For 7 crystals of space group P6_3/mcm that contain silicon, I calculated the mean nearest-neighbour distance, lattice parameter c and density with SevenNet-l3i5, using SevenNet 0.13.0. The values are collected below.

```
crystal   mean nearest-neighbour distance (Å)  c (Å)  density (g/cm³)
La5Si3                                   3.13  6.670              5.5
Zr5SiSn3                                 2.85  5.905              7.2
Zr5Si3                                   2.75  5.571              5.8
Hf5Si3                                   2.72  5.508             10.9
Nb5Si3                                   2.62  5.302              6.9
Ta5Si3                                   2.61  5.282             12.7
Ti5Si3                                   2.56  5.135              4.3
```

In this table the order by lattice parameter c and the order by mean nearest-neighbour distance coincide completely. Going down the group in the series Ti5Si3 5.135 Å, Zr5Si3 5.571 Å, Hf5Si3 5.508 Å, the lattice parameter c does not change in one direction.